Screening crystals that contain oxygen by densities of states near the Fermi level

This screening covered 7 crystals that contain oxygen. Their densities of states near the Fermi level were computed with PBE in FLEUR MaX-R8.1 and are collected in the table. All calculations start from structures previously relaxed with PBEsol. The mean atomic mass is not a calculated result. It follows directly from the chemical formula.

```
crystal,structure,mean atomic mass (u),DOS within 0.2 eV of the Fermi level (states/eV per atom)
TcO2,P4_2/mnm,43,0.612
Ba2TaVO6,P4/mmm,60,0.269
Fe2O3,R-3c,32,0.758
CoO,P4_2/mmc,37,1.064
Dy2O3,P-3m1,75,4.916
SrAl2SnO6,P4/mmm,36,0.222
InAuO,Cmme,109,0.089
```

Of all the crystals in the table, Dy2O3 has the highest density of states near the Fermi level (4.916 states/eV per atom) and InAuO has the lowest density of states near the Fermi level (0.089 states/eV per atom). Across the table, the mean atomic mass does not follow the density of states near the Fermi level in any obvious way.